## Young's moduli across crystals that contain gallium

This table gives calculated Young's moduli for 10 crystals that contain gallium. The calculations used PBEsol and were run in GPAW. The mean atomic mass is not a calculated result. It follows from the formula. These calculations do not show whether all of these crystals can be made. Some of them exist only on paper.

<table>
<tr><th>crystal</th><th>structure</th><th>Young's modulus (GPa)</th><th>mean atomic mass (u)</th></tr>
<tr><td>AlGa5As6</td><td>P3m1</td><td>104</td><td>69</td></tr>
<tr><td>AlGa2As3</td><td>P3m1</td><td>103</td><td>65</td></tr>
<tr><td>GaAlAs2</td><td>Cm</td><td>100</td><td>62</td></tr>
<tr><td>AlGaSe3</td><td>R3c</td><td>86</td><td>67</td></tr>
<tr><td>Al3GaSb3As</td><td>R3m</td><td>80</td><td>74</td></tr>
<tr><td>Ga2CdSnAs4</td><td>I-42m</td><td>80</td><td>84</td></tr>
<tr><td>Al2GaInSb4</td><td>Cm</td><td>69</td><td>91</td></tr>
<tr><td>NaGa2TlTe4</td><td>I422</td><td>39</td><td>110</td></tr>
<tr><td>GaInTl2Se4</td><td>I-42m</td><td>39</td><td>114</td></tr>
<tr><td>CaGa2Se4</td><td>I-4</td><td>39</td><td>71</td></tr>
</table>

On the whole, the Young's modulus drops as the mean atomic mass rises, though not in every case. AlGa5As6 and GaAlAs2 run the other way. The mean atomic mass of AlGa5As6, at 69 u, is higher than the 62 u of GaAlAs2, yet the Young's modulus of AlGa5As6 is higher, at 104 GPa against 100 GPa. Averaged over the 6 crystals that contain aluminium, the Young's modulus is 90 GPa. For the others it is 49 GPa.